**Calculated defect formation energy, outward shift of the neighbours and maximum shift of a host atom of point defects in crystals that contain lanthanum**

Here are 15 point defects in crystals that contain lanthanum with their defect formation energy, outward shift of the neighbours and maximum shift of a host atom, all calculated with PBEsol in Quantum ESPRESSO.

```
crystal   crystal structure                                                                               defect  defect formation energy (eV)  mean outward shift of neighbours (Å)  max. shift of a host atom (Å)
LaYNb2O8                 C2                                    La-on-Nb antisite (site 2 of 2), cell of 24 atoms                         4.252                                   0.4                           0.57
LaTlHg2             Heusler                                                  La-on-Hg antisite, cell of 32 atoms                         0.923                                   0.1                           0.19
LaAlO3                 R-3c                                                         Al vacancy, cell of 39 atoms                        12.417                                   0.1                           0.13
La2O3                 P-3m1  O vacancy (4-fold site), +1.5% biaxial strain in the (0001) plane, cell of 29 atoms                         0.846                                   0.1                           0.09
La5YO9                   Cm                                            O vacancy (site 5 of 9), cell of 29 atoms                         6.666                                   0.1                           0.11
LaGaO3                 R-3c                                                         Ga vacancy, cell of 29 atoms                         8.870                                   0.0                           0.23
LaIrSi3                I4mm                                           Si vacancy (4-fold site), cell of 24 atoms                         2.468                                   0.0                           0.07
La2SO2                 C2/m               S vacancy, +1.2% biaxial strain in the (10-10) plane, cell of 29 atoms                         4.906                                   0.0                           0.02
LaMnSi               P4/nmm                                                         La vacancy, cell of 23 atoms                         3.063                                   0.0                           0.14
LaRu2Si2             I4/mmm                                                         Ru vacancy, cell of 24 atoms                         2.632                                  -0.1                           0.13
LaBN2                   P-1                                            B vacancy (site 1 of 3), cell of 23 atoms                         5.614                                  -0.1                           0.70
LaMgNi4               F-43m                                                         La vacancy, cell of 23 atoms                         2.787                                  -0.2                           0.73
SrLaGaO4               I4mm                                           O vacancy (next to 2 Ga), cell of 34 atoms                         4.937                                  -0.2                           0.22
LaAl3Au                I4mm                                                         Au vacancy, cell of 24 atoms                         2.519                                  -0.2                           0.27
LaYAl2O6               Imm2                                                   Al-on-Y antisite, cell of 40 atoms                         4.026                                  -0.3                           0.52
```

The O vacancy in La2O3 has the lowest defect formation energy, 0.846 eV, and the Al vacancy in LaAlO3 the highest, 12.417 eV. Sorting by defect formation energy does not bring the maximum shift of a host atom into any clear order in this set. The crystals that contain oxygen (8 of them) have a mean defect formation energy of 5.865 eV, the others one of 2.858 eV. These are neutral defects, and the energies count atoms as exchanged with the pure elements.